What follows are the calculated volume per atom and band gap of 8 crystals that contain rubidium. The method was r2SCAN, and the program was GPAW.

```
crystal              volume per atom (Å³)  band gap (eV)
Rb2PdBr6 (Fm-3m)                     32.0            0.7
RbO (zinc blende)                    31.2            0.0
Rb2PdCl6 (Fm-3m)                     27.2            1.4
RbNaS (P4/nmm)                       27.8            3.0
Rb2S (antifluorite)                  38.9            2.4
RbC8 (Fddd)                          13.2            0.0
Rb2NaYCl6 (Fm-3m)                    29.9            5.7
Rb2PdF6 (Fm-3m)                      17.4            2.8
```

There is no clear link between the volume per atom and the band gap in these crystals. The series Rb2PdF6 2.8 eV, Rb2PdCl6 1.4 eV, Rb2PdBr6 0.7 eV swaps one element for the next one down its group. Each swap lowers the band gap.